**Calculated density of states near the Fermi level and maximum atomic spin moment of point defects in crystals that contain cobalt**

The table below lists the density of states near the Fermi level and maximum atomic spin moment of 15 point defects in crystals that contain cobalt, as they were calculated with PBEsol in FLEUR. The calculations started from structures that had already been relaxed with r2SCAN.

```
crystal,crystal structure,defect,DOS within 0.4 eV of the Fermi level (states/eV per atom),max. spin moment of an atom (μB)
MnCo2Si,Heusler,"Sb-doped, cell of 32 atoms",0.395,2.97
MnFeCo3Ni3,P4mm,16.7% Pd,1.216,2.92
CoCu2Ag,P3m1,25% Fe,0.689,2.89
FeCo2Ge,Heusler,25% Ni,0.883,2.82
FeCo2Si,Heusler,"Sb-doped, cell of 32 atoms",1.136,2.75
MnGaCo2,Heusler,"Ni-doped, cell of 32 atoms",0.682,2.72
CoNiB,Ima2,25% Mn,0.880,2.62
Co,fcc,"Sb-doped, cell of 27 atoms",1.145,1.74
CoNi3,Cu3Au type,"H interstitial, cell of 33 atoms",1.359,1.73
Co3CuN,Pm-3m,"B-doped, cell of 40 atoms",1.106,1.39
NbAlCo2,Heusler,"Ge-doped, cell of 32 atoms",0.536,1.07
Co2B,I4/mcm,25% P,1.057,0.90
TiAlCo2,Heusler,"Ge-doped, cell of 32 atoms",0.573,0.68
Al2CoRh,P4/mmm,25% Pd,0.413,0.45
Co3W,P6_3/mmc,"Nb-doped, cell of 24 atoms",0.879,0.31
```

In this table, knowing the density of states near the Fermi level of a crystal said little about its maximum atomic spin moment. Crystals that contain aluminium, of which there were 3, had a mean maximum atomic spin moment of 0.73 μB, compared with 2.15 μB for all others. With a density of states near the Fermi level of 0.883 states/eV per atom for FeCo2Ge with 25% Ni and 0.879 states/eV per atom for Nb-doped Co3W, the two were almost equal in this respect, yet their maximum atomic spin moment differed clearly, at 2.82 μB against 0.31 μB. The largest maximum atomic spin moment in the table was that of Sb-doped MnCo2Si, 2.97 μB, and the smallest was that of Nb-doped Co3W, 0.31 μB.